Calculated work function, surface energy and mean nearest-neighbour distance of films with (001) faces

Below are the work function, surface energy and mean nearest-neighbour distance of 9 films with (001) faces. All values were calculated with PBEsol in VASP 6.6.1.

\begin{tabular}{lrrrrr}
\hline
crystal & crystal structure & film & work function (eV) & surface energy (J/m²) & mean nearest-neighbour distance (Å) \\
\hline
CuAg(001) & C2/m & 12.9 Å & 4.5 & 1.3 & 2.56 \\
ScBi(001) & rock salt & 5.9 Å & 4.2 & 0.6 & 2.96 \\
ReW2(001) & Fmmm & 13.3 Å & 5.0 & 3.6 & 2.66 \\
YSe(001) & rock salt & 14.2 Å & 2.8 & 0.5 & 2.80 \\
ZrHf2C3(001) & Immm & 19.6 Å & 3.6 & 3.9 & 2.27 \\
EuS(001) & rock salt & 11.4 Å & 2.6 & 0.6 & 2.82 \\
AlNiRu(001) & Cmcm & 3.8 Å & 4.7 & 2.3 & 2.47 \\
Al2Co(001) & I4/mmm & 16.6 Å & 3.1 & 1.8 & 2.47 \\
IrTe2(001) & C2/m & 8.8 Å & 4.5 & 0.9 & 2.57 \\
\hline
\end{tabular}

The surface energy ranged from 0.5 J/m² for YSe(001) to 3.9 J/m² for ZrHf2C3(001). A higher surface energy tended to go with a smaller mean nearest-neighbour distance. A counterexample was ReW2(001) compared with CuAg(001). Its surface energy of 3.6 J/m² exceeded the 1.3 J/m² of CuAg(001), but its mean nearest-neighbour distance of 2.66 Å was larger than the 2.56 Å of CuAg(001).